## Effective hole mass, effective electron mass and band gap of crystals that contain barium

The table collects PBEsol results from CP2K for the effective hole mass, effective electron mass and band gap of 9 crystals that contain barium. The calculations start from structures relaxed with PBE. The calculations do not produce the mean atomic mass, which follows from the chemical formula.

| crystal | structure | hole mass (mₑ) | electron mass (mₑ) | band gap (eV) | mean atomic mass (u) |
|---|---|---|---|---|---|
| BaHfMn2O6 | R3 | 2.3 | 2.65 | 0.70 | 52.17 |
| Ba2TaBiO6 | Fm-3m | 0.4 | 0.67 | 2.61 | 76.06 |
| Ba3ZrSnPbO9 | Amm2 | 1.1 | 0.23 | 0.72 | 64.87 |
| BaSrLi8B4O12 | Cmmm | 2.3 | 0.63 | 3.89 | 19.83 |
| Ba2TaAlO6 | P4/mmm | 1.4 | 0.42 | 0.90 | 57.86 |
| Ba2TaBiS6 | Fm-3m | 0.6 | 0.58 | 0.97 | 85.70 |
| Ba2CaTi3O9 | Amm2 | 1.2 | 0.78 | 2.21 | 40.16 |
| BaHfAl2O6 | R3 | 1.2 | 0.40 | 4.19 | 46.58 |
| BaMgC2O6 | R-3c | 4.6 | 1.12 | 4.51 | 28.17 |

Crystals with a higher mean atomic mass tend to have a smaller effective hole mass, although the trend is not strict. BaHfMn2O6 departs from this trend: its mean atomic mass is higher than that of Ba2CaTi3O9 (52.17 u against 40.16 u), yet its effective hole mass is larger (2.3 mₑ against 1.2 mₑ). The 3 crystals that contain tantalum have a mean effective hole mass of 0.8 mₑ, and the others one of 2.1 mₑ.